## Computed degree of spin polarisation near the Fermi level and density of states near the Fermi level for crystals of space group Cmmm

Each row of the table is one of 8 crystals of space group Cmmm, and the columns give the degree of spin polarisation near the Fermi level and density of states near the Fermi level. These values were obtained by calculation with AM05 in SIESTA 5.4.2. The geometry of each crystal comes from an earlier relaxation with PBEsol, a separate method.

| crystal | degree of spin polarisation (%) | DOS within 0.2 eV of the Fermi level (states/eV per atom) |
|---|---|---|
| Fe5Ni | 13.58 | 1.042 |
| BaCo3O4 | 79.88 | 0.975 |
| TiMnGa2 | 4.41 | 0.659 |
| Fe3Ni2Pt | 40.81 | 0.621 |
| HfMnGa2 | 3.07 | 0.620 |
| ZrMnGa2 | 1.79 | 0.618 |
| HfVO4 | 100.00 | 0.604 |
| TaMnGa2 | 8.10 | 0.574 |

The degree of spin polarisation near the Fermi level and the density of states near the Fermi level do not follow each other in any clear way across these crystals. Going down a group for one element does not always move the density of states near the Fermi level one way, as TiMnGa2 0.659 states/eV per atom, ZrMnGa2 0.618 states/eV per atom, HfMnGa2 0.620 states/eV per atom shows.